Below are the minimum direct gap and effective electron mass of 18 crystals of space group R-3m. They were calculated with Quantum ESPRESSO, using PBEsol. Mean atomic masses were taken from the formulas and did not come from the calculations.

```
crystal	minimum direct gap (eV)	mean atomic mass (u)	electron mass (mₑ)
Zr2Hf3O10	3.7	58.53	0.974
Li5Cl2F3	4.6	16.26	0.723
Na3Li2F5	6.8	17.78	0.668
NaNbN2	1.3	35.98	0.601
NaTaN2	1.9	57.99	0.597
Zr3Ge3N8	1.5	43.12	0.538
BaSr3F8	6.8	46.01	0.500
Zr3Si3N8	1.5	33.57	0.500
SrMgSe2	2.2	67.47	0.397
Y2ScInN4	1.4	49.20	0.395
Y2Ga3N5	1.7	45.70	0.339
Al2CO	0.6	20.49	0.278
Zn2AlGa3O8	3.0	35.35	0.264
K4BeAs2	1.0	45.04	0.260
Ca2Ga2HgO6	0.6	46.93	0.220
Sr2Ga2HgO6	0.6	55.57	0.210
B6Bi	1.0	39.12	0.151
Li3AgH4	1.1	16.59	0.136
```

As a tendency, the minimum direct gap was larger for crystals with a larger effective electron mass. NaNbN2 and Zn2AlGa3O8 did not follow this tendency. NaNbN2 had the larger effective electron mass of the two (0.601 mₑ against 0.264 mₑ), but its minimum direct gap of 1.3 eV was smaller than the 3.0 eV of Zn2AlGa3O8. The mean effective electron mass was 0.671 mₑ for the 3 crystals that contain zirconium, and 0.383 mₑ for the rest. The calculated effective electron mass was largest for Zr2Hf3O10 (0.974 mₑ) and smallest for Li3AgH4 (0.136 mₑ).